The values of distance to the site's neighbours and maximum atomic spin moment in this table are calculated, not measured. They come from rVV10 runs in the unnamed code for 15 iron-doped crystals.

\begin{tabular}{lrrrr}
\hline
crystal & crystal structure & defect & mean distance to neighbours (Å) & max. spin moment of an atom (μB) \\
\hline
ZrMo3Te8 & Pm & Fe-doped, cell of 24 atoms & 2.828 & 1.609 \\
MoTe2 & P6\_3/mmc & Fe-doped, cell of 24 atoms & 2.696 & 2.133 \\
Mo4Te4Se3S & P3m1 & Fe-doped, cell of 48 atoms & 2.674 & 1.949 \\
W4Te3Se5 & Pm & Fe-doped, cell of 24 atoms & 2.575 & 2.028 \\
WSe2 & P6\_3/mmc & Fe-doped, cell of 24 atoms & 2.504 & 1.977 \\
WMoSe4 & P-6m2 & Fe-doped, cell of 24 atoms & 2.504 & 1.981 \\
Ru2Br3Cl3 & Amm2 & Fe-doped, cell of 32 atoms & 2.493 & 3.503 \\
WMoSe3S & Pmn2\_1 & Fe-doped, cell of 24 atoms & 2.493 & 2.004 \\
GeSe & Pnma & Fe-doped, cell of 32 atoms & 2.410 & 3.185 \\
WS2 & P6\_3/mmc & Fe-doped, cell of 24 atoms & 2.372 & 1.772 \\
MoS2 & P6\_3/mmc & Fe-doped, cell of 24 atoms & 2.365 & 1.795 \\
VPt3S8 & P-3m1 & Fe-doped, cell of 36 atoms & 2.320 & 1.370 \\
SiS2 & CdI2 type & Fe-doped, cell of 27 atoms & 2.320 & 1.730 \\
CoH2O2 & C2/m & Fe-doped, cell of 50 atoms & 2.133 & 3.472 \\
BN & P6\_3/mmc & Fe-doped, cell of 48 atoms & 1.854 & 3.332 \\
\hline
\end{tabular}

The distance to the site's neighbours is largest for Fe-doped ZrMo3Te8, with 2.828 Å. It is smallest for Fe-doped BN, with 1.854 Å. Knowing the distance to the site's neighbours of a crystal in this table says little about its maximum atomic spin moment. Fe-doped WMoSe4 and Fe-doped Ru2Br3Cl3 are close in distance to the site's neighbours: 2.504 Å and 2.493 Å. In maximum atomic spin moment they are far apart: 1.981 μB and 3.503 μB. Averaged over the 4 crystals that contain tellurium, the distance to the site's neighbours is 2.693 Å. Averaged over all others, it is 2.343 Å.